Lattice parameter a and band gap of crystals of space group Pnna

For 6 crystals of space group Pnna, the lattice parameter a and band gap were calculated with PBEsol, using VASP, and are listed in the table.

```
crystal  a (Å)  band gap (eV)
WSiO4     5.31            0.0
NbSbO4    5.56            2.5
WSnO4     5.58            0.9
WPbO4     5.65            2.1
K2Hf2O5   5.78            4.5
GaCl2     7.07            3.4
```

Crystals with a larger lattice parameter a tend to have a larger band gap as well. The trend does not hold for WSnO4 and NbSbO4. Although WSnO4 has a larger lattice parameter a (5.58 Å versus 5.56 Å), its band gap is smaller, at 0.9 eV compared with 2.5 eV. Among these crystals, GaCl2 has the largest lattice parameter a (7.07 Å) and WSiO4 the smallest (5.31 Å). Measured band gaps are usually larger than those calculated with PBEsol.